**A look at maximum atomic spin moments in crystals of space group R-3c**

For 11 crystals of space group R-3c, we calculated the maximum atomic spin moments. The calculations used WC and were carried out in SIESTA 5.4.2. The geometries used here were relaxed in advance with PBE. No calculation was needed for the mean atomic mass. The chemical formula fixes it.

```
crystal  max. spin moment of an atom (μB)  mean atomic mass (u)
VF3                                   1.9                  27.0
CrF3                                  2.8                  27.2
NiF3                                  0.8                  28.9
V2O3                                  1.1                  30.0
Cr2O3                                 2.9                  30.4
Mn2O3                                 3.8                  31.6
Fe2O3                                 1.0                  31.9
LaMnO3                                3.6                  48.4
LaFeO3                                3.0                  48.6
LaNiO3                                0.3                  49.1
LaCoO3                                1.3                  49.2
```

The maximum atomic spin moment and the mean atomic mass do not follow each other in any obvious way. Of all the crystals here, Mn2O3 has the largest maximum atomic spin moment, at 3.8 μB. LaNiO3 has the smallest, at 0.3 μB.